## Calculated electron affinity and ionisation energy of films that contain aluminium

The table below lists the electron affinity and ionisation energy of 9 films that contain aluminium, all calculated with PBEsol in SIESTA. Before these calculations, all structures were relaxed with PBE.

| crystal | crystal structure | film | electron affinity (eV) | ionisation energy (eV) |
|---|---|---|---|---|
| Sc4Al3Ga2N9(10-10) | – | 8 Å, Ga at the surface | 5.13 | 5.234 |
| Al2GaAs3(100) | – | 8 Å, As at the surface | 4.05 | 5.184 |
| Al5AsP3N(100) | – | 8 Å, N at the surface | 3.84 | 5.051 |
| ScAlN2(10-10) | R-3m | 4.4 Å | 3.29 | 3.345 |
| AlGa2Sb3(11-20) | P3m1 | 6.6 Å | 4.55 | 4.644 |
| Al5As2P3(100) | – | 8 Å, As at the surface | 4.18 | 5.459 |
| AlGa4SbAs4(100) | Imm2 | 8.3 Å | 3.89 | 4.739 |
| Ga3AlAs4(11-20) | P3m1 | 8.1 Å | 3.77 | 5.223 |
| GaAlAs2(11-20) | P3m1 | 8.1 Å | 3.72 | 5.328 |

- Sc4Al3Ga2N9(10-10) has the largest electron affinity in the table, 5.13 eV, and ScAlN2(10-10) the smallest electron affinity, 3.29 eV.
- Judging from these values, ionisation energy and electron affinity are not related in any evident manner.
- For Sc4Al3Ga2N9(10-10), the ionisation energy is 5.234 eV and the electron affinity is 5.13 eV. For Al2GaAs3(100), the ionisation energy is nearly the same at 5.184 eV, while the electron affinity is clearly different at 4.05 eV.